Below you will find 7 sheets that contain molybdenum, each with its density of states near the Fermi level and work function as calculated in VASP with rev-vdW-DF2. For the crystal structures, a relaxation with another method, PBE+D3(BJ), was done first.

```
crystal,form,DOS within 0.2 eV of the Fermi level (states/eV per atom),work function (eV)
ZrMoTe2Se2,2 layers,0.49,5.00
Cr2MoS6,2 layers,0.57,5.84
TaMoS4,single layer,0.46,6.13
ReMoS4,2 layers,0.46,4.64
NbWMoS6,2 layers,0.39,6.09
ReMoSe4,2 layers,0.43,4.42
MoTe2,2 layers,0.32,4.66
```

The density of states near the Fermi level is highest for Cr2MoS6 (0.57 states/eV per atom) and lowest for MoTe2 (0.32 states/eV per atom). In this table the density of states near the Fermi level and the work function show no clear relation to each other.